**Calculated density, mean nearest-neighbour distance and formation energy for crystals of space group R3m**

The table lists the density, mean nearest-neighbour distance and formation energy of 12 crystals of space group R3m, calculated with PBEsol in SIESTA. The formula alone sets the mean atomic mass, so this column is not a calculated result.

| crystal | density (g/cm³) | mean atomic mass (u) | mean nearest-neighbour distance (Å) | formation energy (eV/atom) |
|---|---|---|---|---|
| Li4Au2GePb | 8.8 | 88 | 2.662 | -0.444 |
| Sr2ClF3 | 3.7 | 45 | 2.500 | -3.699 |
| GaIn3N4 | 6.6 | 59 | 2.086 | -0.250 |
| Nb2Si3C5 | 4.6 | 33 | 1.954 | -0.012 |
| Ge4SnTe2Se3 | 5.9 | 90 | 2.811 | -0.245 |
| AlIn4Sb3As2 | 5.3 | 100 | 2.683 | -0.127 |
| NbSi6Ge2C5 | 4.1 | 33 | 2.055 | 0.130 |
| ZnSnN2 | 6.4 | 53 | 2.045 | -0.140 |
| TaWCN | 15.2 | 98 | 2.138 | -0.573 |
| Ga2O3 | 6.0 | 37 | 1.955 | -1.960 |
| Zr2Si3C5 | 4.3 | 33 | 1.973 | -0.061 |
| TaNbSiC | 9.4 | 78 | 2.309 | -0.489 |

The mean atomic mass and the mean nearest-neighbour distance mostly increase together across the table. Compare GaIn3N4 and Sr2ClF3. The mean atomic mass of GaIn3N4 is higher, 59 u against 45 u, yet its mean nearest-neighbour distance of 2.086 Å is smaller than the 2.500 Å of Sr2ClF3.